The table lists outward shift of the neighbours, defect formation energy and maximum shift of a host atom for 6 point defects in crystals that contain selenium. We compute all values with PET-OMAD-S in UPET 0.3.1.

| crystal | crystal structure | defect | mean outward shift of neighbours (Å) | defect formation energy (eV) | max. shift of a host atom (Å) |
|---|---|---|---|---|---|
| HgSe | P3_121 | Se-on-Hg antisite, cell of 24 atoms | 0.155 | 0.81 | 0.493 |
| NbSe2 | – | Nb-on-Se antisite, sheet, cell of 36 atoms | 0.064 | 5.61 | 0.278 |
| Cd2TeSe | P3m1 | Se-on-Cd antisite (next to 1 Se and 3 Te), cell of 36 atoms | 0.088 | 2.17 | 0.180 |
| Cd2SeS | R3m | Se-on-S antisite, cell of 28 atoms | 0.089 | 0.11 | 0.089 |
| Cd4Se3S | Pm-3m | Se-on-S antisite, cell of 32 atoms | 0.063 | 0.03 | 0.063 |
| Pb2SeS | R-3m | S-on-Se antisite, cell of 28 atoms | -0.060 | -0.02 | 0.061 |

The outward shift of the neighbours is largest for the Se-on-Hg antisite in HgSe (0.155 Å) and smallest for the S-on-Se antisite in Pb2SeS (-0.060 Å). The maximum shift of a host atom and the outward shift of the neighbours tend to rise together here: a larger maximum shift of a host atom usually comes with a larger outward shift of the neighbours. Not every pair follows the pattern. For the Nb-on-Se antisite in NbSe2 and the Se-on-S antisite in Cd2SeS, the maximum shifts of a host atom are 0.278 Å and 0.089 Å, so the Nb-on-Se antisite in NbSe2 has the larger maximum shift of a host atom, yet the outward shifts of the neighbours are 0.064 Å and 0.089 Å, and the outward shift of the neighbours of the Nb-on-Se antisite in NbSe2 is the smaller one. Among these crystals, 3 contain sulfur. Their outward shift of the neighbours averages 0.031 Å, while the rest average 0.102 Å. The energies listed are for neutral defects, where atoms move to or from the pure elements.